**Films with (11-20) faces that contain carbon: ionisation energy and electron affinity**

For 9 films with (11-20) faces that contain carbon, the following table gives the ionisation energy and electron affinity as calculated with LDA in VASP. The crystal structures had been relaxed beforehand with PBEsol.

| crystal | crystal structure | film | ionisation energy (eV) | electron affinity (eV) |
|---|---|---|---|---|
| ZrSiC2(11-20) | R3m | 9.9 Å | 3.90 | 3.156 |
| HfSiC2(11-20) | R3m | 9.8 Å | 4.04 | 3.273 |
| Si2GeC(11-20) | P3m1 | 6.8 Å | 4.65 | 4.574 |
| GeSnPbC(11-20) | P3m1 | 4.0 Å | 4.67 | 4.256 |
| SnGeSiC(11-20) | P3m1 | 7.4 Å | 4.78 | 4.532 |
| VAlC2(11-20) | R3m | 8.1 Å | 4.79 | 4.179 |
| In2TeC(11-20) | R3m | 5.9 Å | 4.86 | 4.590 |
| SiSnC2(11-20) | R3m | 8.3 Å | 5.07 | 4.984 |
| In2CO(11-20) | P-6m2 | 3.9 Å | 5.10 | 4.880 |

The electron affinity and the ionisation energy mostly go up together in this table: a larger electron affinity usually comes with a higher ionisation energy. Si2GeC(11-20) goes against this: its electron affinity is larger than that of VAlC2(11-20) (4.574 eV against 4.179 eV), yet its ionisation energy is lower (4.65 eV against 4.79 eV). The electron affinity ranges from 3.156 eV for ZrSiC2(11-20) up to 4.984 eV for SiSnC2(11-20).